# Point defects in crystals that contain iron: calculated density of states near the Fermi level and maximum atomic spin moment

The following table contains calculated values of the density of states near the Fermi level and maximum atomic spin moment for 10 point defects in crystals that contain iron. The calculations were performed in Quantum ESPRESSO with PBEsol. Structural relaxation was carried out in advance with PBE, not with the method used for the values reported here.

| crystal | crystal structure | defect | DOS within 0.4 eV of the Fermi level (states/eV per atom) | max. spin moment of an atom (μB) |
|---|---|---|---|---|
| Fe3Ni4Pd2Pt3 | Pmm2 | 25% Mn | 0.952 | 3.5 |
| MnFe2Co2Ni7 | Pmmm | 14.3% Cu | 0.828 | 3.2 |
| FeNiPt2 | P4/mmm | 25% Al | 0.985 | 3.0 |
| FePd | R-3m | 25% Ag | 0.926 | 3.0 |
| FeNiPt | P3m1 | 25% Co, −1% biaxial strain in the (0001) plane | 0.948 | 2.9 |
| AlFeCo2 | P4/mmm | 25% Ge | 0.497 | 2.9 |
| Fe2CoNi | P4/mmm | 25% Cu | 1.073 | 2.8 |
| Fe2AsI | – | 25% Te, sheet | 0.577 | 2.7 |
| FeCo2Ni | Cmmm | 25% Al | 1.095 | 2.6 |
| V2MnFe | P4/mmm | 25% Cr | 0.773 | 0.3 |

No clear relation between maximum atomic spin moment and density of states near the Fermi level is apparent in this table.